Below are band gap, electron affinity, energy above the bulk and ionisation energy for 6 sheets that contain lead. All values come from rVV10 calculations run in Quantum ESPRESSO.

| crystal | form | band gap (eV) | electron affinity (eV) | energy above the bulk (J/m²) | ionisation energy (eV) |
|---|---|---|---|---|---|
| PbBi2Te4 | 2 layers | 0.55 | 4.6 | 0.4 | 5.2 |
| PbAs2Te2Se2 | single layer | 0.60 | 4.6 | 0.4 | 5.2 |
| GePbI2Br2 | 3 layers | 1.92 | 4.5 | 0.3 | 6.4 |
| PbBr2 | single layer | 2.67 | 4.4 | 0.2 | 7.1 |
| PbO | 3 layers | 1.54 | 2.9 | 0.5 | 4.4 |
| SnPbO2 | single layer | 2.25 | 2.5 | 0.5 | 4.8 |

- PbBr2 has the largest band gap in the table (2.67 eV), and PbBi2Te4 has the smallest band gap (0.55 eV).
- A larger band gap tends to come with a smaller electron affinity.
- Compare GePbI2Br2 and PbO. With 1.92 eV, the band gap of GePbI2Br2 is larger than the 1.54 eV of PbO, yet its electron affinity, 4.5 eV, is larger than 2.9 eV.